For 10 crystals that contain bismuth, we report the longitudinal speed of sound, formation energy and elastic constant C12 as obtained from calculations with PBEsol, run in the unnamed code.

```
crystal          structure  longitudinal speed of sound (km/s)  formation energy (eV/atom)  C12 (GPa)
Li4TaNbVBiO12           R3                                5.72                      -2.224      59.33
BiVO4               P4/nbm                                5.23                      -1.964      93.76
Ca6PbBiN2            Fm-3m                                4.81                      -0.969      30.77
SrBi2O6              P-31m                                4.28                      -1.425      90.49
La2BiTe           I4_1/amd                                3.57                      -1.352      11.37
GaBi           zinc blende                                3.09                       0.053      32.31
BaAgBi            P6_3/mmc                                3.04                      -0.675      35.80
Bi4Se3                R-3m                                2.86                      -0.269      31.53
LiCdBi              P4/nmm                                2.78                      -0.233      43.45
RbBiTe2           P6_3/mmc                                2.78                      -0.597      18.60
```

Looking at the formation energy and the longitudinal speed of sound side by side, one tends to fall as the other rises: a higher formation energy mostly comes with a lower longitudinal speed of sound. One departure from this trend is GaBi: its formation energy of 0.053 eV/atom is higher than that of RbBiTe2 (-0.597 eV/atom), yet its longitudinal speed of sound, 3.09 km/s, is higher than the 2.78 km/s of RbBiTe2. Splitting the table into the 3 crystals that contain oxygen and all others gives mean longitudinal speeds of sound of 5.08 km/s and 3.28 km/s, respectively.